### Densities of states near the Fermi level of selected crystals of space group Amm2 that contain phosphorus

For 10 crystals of space group Amm2 that contain phosphorus, the densities of states near the Fermi level given below were computed with VASP at the PBE level. Unlike the other columns, the mean atomic mass is determined by the formula alone and not by the calculations.

```
crystal      mean atomic mass (u)  DOS within 0.2 eV of the Fermi level (states/eV per atom)
Au2PbBiP                   168.22                                                       0.43
Au2PbSbP                   150.77                                                       0.39
Au2PbAsP                   141.41                                                       0.36
Sr4In2PN                    78.14                                                       0.50
TaNb2P3                     76.61                                                       0.21
AlIn3SbP3                   73.27                                                       0.43
Ta2Cu2P3Cl3                 68.83                                                       0.48
K2Ta2P3Cl3                  63.94                                                       0.33
Li2Ta2P3Cl3                 57.51                                                       0.37
FeCoP                       48.58                                                       0.53
```

Among the crystals considered, FeCoP has the highest density of states near the Fermi level (0.53 states/eV per atom), while TaNb2P3 has the lowest (0.21 states/eV per atom). The present results reveal no clear association between mean atomic mass and density of states near the Fermi level. The series Au2PbAsP 0.36 states/eV per atom, Au2PbSbP 0.39 states/eV per atom, Au2PbBiP 0.43 states/eV per atom, which differs only in one element taken from successive periods of the same group, shows a steady increase in density of states near the Fermi level. Separating the 4 crystals that contain tantalum from the rest gives mean density of states near the Fermi level values of 0.35 states/eV per atom and 0.44 states/eV per atom, respectively.